# Crystals that contain copper and their calculated volume per atom and formation energy

This brief covers 11 crystals that contain copper. Their volume per atom and formation energy, as listed in the table, were calculated with LDA in GPAW.

```
crystal    structure  volume per atom (Å³)  formation energy (eV/atom)
ZnAlCuSe3         Cm                 21.02                     -0.6251
CuInS2         P-4m2                 20.14                     -0.5996
CeCu2Ge2      I4/mmm                 16.47                     -0.5172
Al4CuRh         I422                 14.57                     -0.4528
ZnCu3S4         P3m1                 16.90                     -0.4312
Al9CuAgIr       P4mm                 14.74                     -0.1520
Ga4CuRu         Pmmm                 14.92                     -0.1510
Al7Cu          Fm-3m                 15.03                     -0.0173
NiCu            R-3m                 10.42                      0.0055
Cu2AgGe      Heusler                 13.50                      0.0932
CuBiN2         I-42d                 13.92                      0.6301
```

Among the crystals listed, ZnAlCuSe3 has the largest volume per atom (21.02 Å³) and NiCu the smallest (10.42 Å³). Crystals with a higher formation energy tend to have a smaller volume per atom. The tendency does not hold for Al7Cu compared with Al4CuRh. Although the formation energy of Al7Cu is higher, -0.0173 eV/atom as opposed to -0.4528 eV/atom, its volume per atom of 15.03 Å³ is larger than the 14.57 Å³ of Al4CuRh. It is known that LDA typically yields slightly smaller volumes than measurement, which leads to densities that are slightly overestimated.